**Calculated Fermi velocity and density of states near the Fermi level, crystals that contain tantalum**

Calculations with PBE in CP2K gave the Fermi velocity and density of states near the Fermi level of 12 crystals that contain tantalum, which are listed in the table. The structures used here had first been relaxed with PBEsol. The mean atomic mass in the table was not a result of the calculations but followed from the formula.

| crystal | structure | mean Fermi velocity (×10⁵ m/s) | mean atomic mass (u) | DOS within 0.2 eV of the Fermi level (states/eV per atom) |
|---|---|---|---|---|
| HfTaCN | P4/mmm | 9.1 | 96 | 0.3 |
| TaW2 | I4/mmm | 8.1 | 183 | 0.4 |
| TaMoC2 | P4/mmm | 7.0 | 75 | 0.5 |
| TaWN2 | P-6m2 | 5.7 | 98 | 0.4 |
| TaNb | Cmmm | 5.5 | 137 | 1.4 |
| BaTaSe2 | P-6m2 | 4.9 | 119 | 0.5 |
| TaNbCN | P3m1 | 4.6 | 75 | 0.4 |
| TaVH | Cm | 4.5 | 78 | 0.6 |
| TaVIr2 | P4/mmm | 4.3 | 154 | 0.9 |
| Ta2AlC | R-3m | 4.1 | 100 | 0.6 |
| TaRuGe2 | Heusler | 2.3 | 107 | 1.6 |
| TaSiN2 | P3m1 | 2.1 | 59 | 0.7 |

At the two ends of the range of Fermi velocity stood HfTaCN with 9.1 ×10⁵ m/s and TaSiN2 with 2.1 ×10⁵ m/s. In most pairs of crystals, the one with the higher Fermi velocity had the lower density of states near the Fermi level. An example that did not follow was TaNb against Ta2AlC. The Fermi velocity was 5.5 ×10⁵ m/s for TaNb and 4.1 ×10⁵ m/s for Ta2AlC, yet the density of states near the Fermi level of TaNb (1.4 states/eV per atom) was higher than that of Ta2AlC (0.6 states/eV per atom).